I ran PBE calculations in VASP 6.6.1 for 9 crystals of space group Cm that contain selenium, and the table collects the resulting longitudinal speed of sound, effective hole mass, band gap and mean nearest-neighbour distance. With PBE, calculated band gaps tend to come out smaller than the measured ones.

| crystal | longitudinal speed of sound (km/s) | hole mass (mₑ) | band gap (eV) | mean nearest-neighbour distance (Å) |
|---|---|---|---|---|
| ZnCd3Te2Se2 | 3.4 | 0.129 | 0.405 | 2.6455 |
| Zn2Cd3TeSe4 | 3.6 | 0.163 | 0.579 | 2.5818 |
| Cd3HgSe2S2 | 3.5 | 0.165 | 0.297 | 2.6126 |
| MgZn3Se4 | 4.3 | 0.322 | 1.389 | 2.4965 |
| Zn3CdSeS3 | 4.6 | 0.355 | 1.439 | 2.3942 |
| Mg3ZnSe4 | 4.4 | 0.450 | 2.006 | 2.5399 |
| CsK3Se6 | 2.5 | 1.941 | 0.721 | 2.8191 |
| Cs3KSe6 | 2.1 | 2.229 | 0.687 | 2.8684 |
| Rb2K2Se3S3 | 2.8 | 2.477 | 0.852 | 2.6869 |

The longitudinal speed of sound is highest for Zn3CdSeS3, with 4.6 km/s, and lowest for Cs3KSe6, with 2.1 km/s. In most cases, a crystal whose mean nearest-neighbour distance is larger has a longitudinal speed of sound that is lower. Mg3ZnSe4 goes against this. Its mean nearest-neighbour distance is larger than that of MgZn3Se4 (2.5399 Å against 2.4965 Å), yet its longitudinal speed of sound is higher (4.4 km/s against 4.3 km/s). Averaged over the 3 entries that contain potassium, the longitudinal speed of sound is 2.5 km/s, compared with 4.0 km/s for the remaining ones.